### Calculated density and volume per atom of crystals that contain caesium

The table lists the density and volume per atom of 8 crystals that contain caesium, calculated with r2SCAN in VASP. The column for mean atomic mass follows directly from each formula and involves no calculation of the crystal.

```
crystal	mean atomic mass (u)	density (g/cm³)	volume per atom (Å³)
CsScI4 (Cmmm)	114.24	3.735	50.8
Cs2Pb2I3Br3 (Pmc2_1)	130.06	5.035	42.9
Cs2NaBiBr6 (Fm-3m)	97.72	4.321	37.6
Cs2SnCl6 (Fm-3m)	66.36	3.462	31.8
Cs2NaYCl6 (P4/mmm)	59.04	3.150	31.1
CsNaCl2 (Cmcm)	56.70	3.054	30.8
Cs3KP2O6F2 (Pmn2_1)	45.27	3.839	19.6
CsRbK2Nb4O12 (I4/mmm)	43.01	5.416	13.2
```

The volume per atom ranges from 13.2 Å³ for CsRbK2Nb4O12 to 50.8 Å³ for CsScI4. Most crystals with a higher mean atomic mass also show a larger volume per atom. The tendency does not hold for Cs2Pb2I3Br3 and CsScI4. Although Cs2Pb2I3Br3 has the higher mean atomic mass, 130.06 u against 114.24 u, its volume per atom of 42.9 Å³ is smaller than the 50.8 Å³ of CsScI4.